**Crystals that contain niobium, with calculated effective electron mass and minimum direct gap**

Calculations with PBE in SIESTA gave the effective electron mass and minimum direct gap of the 16 crystals that contain niobium listed here. Before these calculations, all structures had been relaxed using PBEsol. The column of mean atomic masses was obtained from the formulas, not from the calculations.

| crystal | structure | mean atomic mass (u) | electron mass (mₑ) | minimum direct gap (eV) |
|---|---|---|---|---|
| NbAlO4 | P2_1 | 31 | 2.569 | 2.66 |
| NaTaNbAgO6 | R3 | 50 | 1.986 | 2.82 |
| Li2TaNbO6 | C2 | 38 | 1.820 | 3.81 |
| Sr2NbBiO6 | Pmm2 | 57 | 1.786 | 2.03 |
| LuNbO4 | P2_1 | 55 | 1.734 | 2.76 |
| NaLiNb2O6 | R3 | 31 | 1.195 | 3.09 |
| CsLiTaNbO6 | R3m | 51 | 1.049 | 2.74 |
| Ca2LaNbO6 | Fm-3m | 41 | 0.661 | 2.97 |
| Na2TaNbO6 | R3 | 42 | 0.612 | 2.58 |
| TaNbO5 | P2_1/m | 51 | 0.565 | 2.75 |
| NbBiO4 | Cmmm | 61 | 0.523 | 1.38 |
| NbInC2 | P6_3mc | 58 | 0.468 | 1.27 |
| NbInPb2O6 | P4/mmm | 72 | 0.434 | 1.64 |
| LaNbPb2O6 | Fm-3m | 74 | 0.285 | 1.66 |
| LaNbSn2O6 | Fm-3m | 57 | 0.267 | 1.27 |
| NbAsO4 | Cmmm | 39 | 0.232 | 0.59 |

Crystals with a larger effective electron mass tended to have a larger minimum direct gap as well. The tendency did not hold for NbAlO4 and NaLiNb2O6. With a larger effective electron mass (2.569 mₑ against 1.195 mₑ), NbAlO4 nevertheless had the smaller minimum direct gap of the two (2.66 eV against 3.09 eV). The 3 crystals that contain lithium had a mean minimum direct gap of 3.21 eV, the others a mean of 2.03 eV.